### Exercise: comparing change in volume per atom, substitution energy and distance to the site's neighbours across point defects in crystals that contain nitrogen

Here we look at 11 point defects in crystals that contain nitrogen. Their change in volume per atom, substitution energy and distance to the site's neighbours were calculated with PBEsol, using VASP, and are collected in the table.

\begin{tabular}{lrrrrr}
\hline
crystal & crystal structure & defect & change in volume (\%) & substitution energy (eV) & mean distance to neighbours (Å) \\
\hline
BaSrBrN & R3m & C-doped, cell of 28 atoms & 1.4 & 3.8 & 2.7850 \\
Na3N & P6/mmm & C-doped, cell of 32 atoms & 2.0 & 3.2 & 2.5787 \\
Ga4AsN3 & P-43m & Pb-doped, cell of 32 atoms & 2.7 & 2.2 & 2.3399 \\
YGaN2 & P-4m2 & Ca-doped, cell of 32 atoms & -0.1 & 2.5 & 2.2827 \\
Al2InN3 & P3m1 & Hg-doped, cell of 36 atoms & 2.8 & 6.3 & 2.2689 \\
ZrHfN2 & P4/mmm & Ta-doped, −0.8\% biaxial strain in the (001) plane, cell of 32 atoms & -0.4 & 1.7 & 2.2196 \\
ZrTiN2 & R-3m & Hf-doped, cell of 28 atoms & -0.2 & -0.1 & 2.2130 \\
TaNb2CN2 & P3m1 & Mo-doped, cell of 24 atoms & -0.6 & 0.9 & 2.1872 \\
WN & WC type & C-doped, cell of 36 atoms & 0.1 & -0.3 & 2.1738 \\
WMoN2 & P3m1 & Ti-doped, cell of 36 atoms & 0.3 & -2.0 & 1.9938 \\
Si3N4 & I-43d & Al-doped, cell of 28 atoms & 1.5 & 1.2 & 1.8591 \\
\hline
\end{tabular}

Crystals with a larger distance to the site's neighbours mostly have a higher substitution energy as well. Check C-doped Na3N and Hg-doped Al2InN3 for yourself. C-doped Na3N has the larger distance to the site's neighbours (2.5787 Å, against 2.2689 Å for Hg-doped Al2InN3), yet its substitution energy (3.2 eV) is lower than that of Hg-doped Al2InN3 (6.3 eV). Each defect is neutral, and its energy is taken relative to the pure elements with which atoms are exchanged.